### Transverse speed of sound, density and Young's modulus for a set of crystals that contain zirconium

The following values of transverse speed of sound, density and Young's modulus were calculated for 8 crystals that contain zirconium with PET-OMAD-S, using UPET.

| crystal | structure | transverse speed of sound (km/s) | density (g/cm³) | Young's modulus (GPa) |
|---|---|---|---|---|
| ZrHfNbN3 | Imm2 | 3.7 | 10.0 | 355.1 |
| ZrHfTi2MoN5 | Cm | 3.7 | 8.5 | 305.5 |
| Zr2HfAlN | Cmcm | 3.1 | 7.9 | 192.2 |
| ZrPtSn2Se8 | C2/m | 1.7 | 6.4 | 48.4 |
| ZrVC2 | P4/mmm | 5.0 | 6.4 | 393.3 |
| ZrSe2 | P2_1/c | 2.4 | 6.1 | 85.8 |
| ZrTi2VN2 | Amm2 | 4.7 | 5.9 | 320.5 |
| ZrSi4GeN8 | Pm | 3.9 | 3.9 | 162.0 |

ZrVC2 shows the highest Young's modulus, 393.3 GPa, while ZrPtSn2Se8 shows the lowest Young's modulus, 48.4 GPa. The transverse speed of sound and the Young's modulus generally rise together across the table. ZrSi4GeN8 and ZrHfNbN3 run against this tendency: ZrSi4GeN8 has the higher transverse speed of sound (3.9 km/s against 3.7 km/s), yet its Young's modulus is lower (162.0 GPa against 355.1 GPa).

It is not clear from such calculations that all of these crystals can be made, and some of them are purely hypothetical.